For 14 zinc-doped crystals, the change in volume per atom, substitution energy and maximum gap near the Fermi level were calculated with r2SCAN using VASP. The results are collected in the following table.

| crystal | crystal structure | defect | change in volume (%) | substitution energy (eV) | max. gap near the Fermi level (eV) |
|---|---|---|---|---|---|
| AlInAsP | P3m1 | Zn-doped, cell of 36 atoms | -0.30 | 1.28 | 1.31 |
| AlBO3 | R-3c | Zn-doped, cell of 40 atoms | 2.93 | 6.62 | 6.18 |
| Cr2O3 | R-3c | Zn-doped, cell of 40 atoms | 0.07 | 2.95 | 2.24 |
| Si3N4 | P31c | Zn-doped, cell of 28 atoms | 2.70 | 6.63 | 4.59 |
| ScAlN2 | R-3m | Zn-doped, cell of 32 atoms | 1.21 | 4.24 | 1.01 |
| AlGa3In4N8 | P3m1 | Zn-doped, cell of 48 atoms | -1.34 | 0.92 | 0.55 |
| LiInO2 | I4_1/amd | Zn-doped, cell of 32 atoms | 1.63 | 2.86 | 2.14 |
| CaLiP | P-62m | Zn-doped, cell of 27 atoms | -0.22 | 2.03 | 1.67 |
| InTlSe2 | I4/mcm | Zn-doped, cell of 32 atoms | -3.02 | 0.98 | 0.97 |
| Cu2O | Pn-3m | Zn-doped, cell of 24 atoms | 1.26 | 0.38 | 0.46 |
| Li3BN2 | P4_2/mnm | Zn-doped, cell of 24 atoms | 7.38 | 5.43 | 2.65 |
| In2AsP | P3m1 | Zn-doped, cell of 36 atoms | -1.47 | 0.76 | 0.61 |
| TaAlO4 | Cmmm | Zn-doped, cell of 24 atoms | 2.52 | 6.05 | 2.59 |
| InF3 | R-3c | Zn-doped, cell of 32 atoms | -3.18 | 4.23 | 4.40 |

On the whole, the maximum gap near the Fermi level is larger where the substitution energy is higher, though the tendency is not strict. Zn-doped ScAlN2 and Zn-doped LiInO2 run against this tendency. Zn-doped ScAlN2 has the higher substitution energy of the two (4.24 eV against 2.86 eV), yet its maximum gap near the Fermi level is smaller (1.01 eV against 2.14 eV). A similar substitution energy does not imply a similar maximum gap near the Fermi level: Zn-doped ScAlN2 (4.24 eV) and Zn-doped InF3 (4.23 eV) have values of the maximum gap near the Fermi level of 1.01 eV and 4.40 eV. The largest maximum gap near the Fermi level in the table belongs to Zn-doped AlBO3, at 6.18 eV. The smallest belongs to Zn-doped Cu2O, at 0.46 eV. The energies listed are those of neutral defects, referenced to atoms exchanged with the pure elements.